We ran PET-OMat-S calculations in UPET for 6 films with (110) faces, and the table shows the resulting mean nearest-neighbour distance and surface energy.

```
crystal,crystal structure,film,mean nearest-neighbour distance (Å),surface energy (J/m²)
MnFeNi(110),I4mm,3.5 Å,2.43,2.2
TaAlCo2(110),P4/mmm,5.9 Å,2.51,2.2
PdPtSi(110),half-Heusler,6.1 Å,2.44,1.2
Au(110),bcc,9.2 Å,2.85,0.8
Li2AgSn(110),Heusler,6.9 Å,2.75,0.6
RbKIBr(110),P4/mmm,3.5 Å,3.54,0.1
```

The mean nearest-neighbour distance mostly runs against the surface energy: when the surface energy is higher, the mean nearest-neighbour distance is usually smaller. The trend does not hold for TaAlCo2(110) and PdPtSi(110). TaAlCo2(110) has a higher surface energy than PdPtSi(110) (2.2 J/m² and 1.2 J/m²). Its mean nearest-neighbour distance of 2.51 Å is still larger than the 2.44 Å of PdPtSi(110). The largest mean nearest-neighbour distance in this set belongs to RbKIBr(110) (3.54 Å). The smallest belongs to MnFeNi(110) (2.43 Å).